Listed below are the effective hole mass, volume per atom and effective electron mass of 11 crystals that contain zinc. The numbers come from calculations with r2SCAN as the method and VASP 6.6.1 as the code.

| crystal | hole mass (mₑ) | volume per atom (Å³) | electron mass (mₑ) |
|---|---|---|---|
| ZnCd2Hg3Te6 (P1) | 0.107 | 34.20 | 0.037 |
| Zn2Si2SbAsP2 (P1) | 0.207 | 21.45 | 0.259 |
| ZnCd6Te6Se (Cm) | 0.211 | 33.28 | 0.092 |
| Zn3BeTe4 (R3m) | 0.263 | 27.13 | 0.141 |
| Zn6Te4SeS (P3) | 0.289 | 25.93 | 0.146 |
| Zn2PbS3 (P-3m1) | 0.410 | 19.26 | 0.215 |
| Ca2ZnCl2O2 (I4/mmm) | 0.716 | 16.43 | 0.789 |
| K6ZnTe4 (P6_3mc) | 0.857 | 39.19 | 0.315 |
| Sc4ZnCdO8 (F-43m) | 0.992 | 12.57 | 0.410 |
| CaZn3O4 (R3m) | 1.078 | 13.16 | 0.248 |
| Mg4ZnHgO6 (P-3m1) | 1.288 | 10.16 | 0.531 |

The largest effective hole mass in this set belongs to Mg4ZnHgO6 (1.288 mₑ) and the smallest to ZnCd2Hg3Te6 (0.107 mₑ). As a rule, where the effective electron mass is larger, the effective hole mass is larger too. The effective electron mass of Zn2Si2SbAsP2 is larger than that of Zn6Te4SeS, 0.259 mₑ compared with 0.146 mₑ, and still its effective hole mass is smaller: 0.207 mₑ for Zn2Si2SbAsP2, 0.289 mₑ for Zn6Te4SeS. A mean effective hole mass of 1.018 mₑ is found for the 4 crystals that contain oxygen, compared with 0.335 mₑ for all others.